The values in this table are calculated work function and density of states near the Fermi level for 10 films with (001) faces, obtained with MS2 as implemented in GPAW. Structures used here come from an earlier relaxation with PBEsol.

```
crystal          crystal structure                     film  work function (eV)  DOS within 0.2 eV of the Fermi level (states/eV per atom)
Ta2Fe7(001)                      –  13 Å, Ta at the surface                4.90                                                       0.89
Nb(001)                        bcc                    9.8 Å                3.69                                                       0.97
AlAs(001)                rock salt                   15.8 Å                4.74                                                       0.40
Mo(001)                          –   8 Å, Mo at the surface                3.98                                                       1.36
Ag2Mo3(001)                      –   8 Å, Ag at the surface                4.50                                                       0.95
ScBi(001)                rock salt                   14.9 Å                4.15                                                       0.17
FeB(001)                      Pnma                    4.0 Å                4.68                                                       0.25
W2Mo3(001)                       –    8 Å, W at the surface                4.27                                                       1.30
Co2PtRuSi4(001)                  –   9 Å, Pt at the surface                4.82                                                       0.61
Al3GaTl(001)                     –  12 Å, Tl at the surface                3.72                                                       0.36
```

Ta2Fe7(001) has the largest work function, 4.90 eV, while Nb(001) has the smallest, 3.69 eV. Within this table, the work function does not follow the density of states near the Fermi level in any clear way.